**Computed minimum direct gaps of crystals of space group Cm**

Calculated with PBE0@PBE in GPAW 26.7.0, the minimum direct gaps of 15 crystals of space group Cm are collected in the table below. PBEsol was used beforehand to relax the crystal structures. Unlike the other columns, the mean atomic mass comes directly from the formula.

```
crystal      mean atomic mass (u)  minimum direct gap (eV)
Pb4TeS3                     131.6                      2.1
Cs6ZnSnSe6                  104.0                      3.2
Cd4Pb4SeS7                   98.9                      3.0
Mg2ZnHgS4                    55.4                      3.4
HfSiGeN4                     47.9                      2.3
Mg3Zn3Se2S4                  46.3                      3.3
YGa5N6                       43.5                      3.6
CsPTeH2O3                    42.7                      4.5
Al5As3P2                     42.2                      3.2
Al6SbAsP4                    40.2                      2.4
Rb2BrClO6                    38.2                      6.2
AlInO3                       38.0                      4.5
AlGa2InO6                    37.7                      4.4
Al3Ga5N8                     33.9                      4.6
Al2SiGeO7                    24.2                      6.4
```

Crystals with a higher mean atomic mass mostly have a smaller minimum direct gap. Against the tendency, Mg2ZnHgS4 has a higher mean atomic mass than Al6SbAsP4 (55.4 u against 40.2 u) and still a minimum direct gap that is larger, 3.4 eV against 2.4 eV.

Similarly, the mean atomic mass of Cs6ZnSnSe6 (104.0 u) is higher than that of HfSiGeN4 (47.9 u), and yet the minimum direct gap of Cs6ZnSnSe6, 3.2 eV, is larger than the 2.3 eV of HfSiGeN4. Minimum direct gap ranges from 2.1 eV for Pb4TeS3 to 6.4 eV for Al2SiGeO7. Averaged over the 5 crystals that contain oxygen, the minimum direct gap is 5.2 eV. For the rest it is 3.1 eV.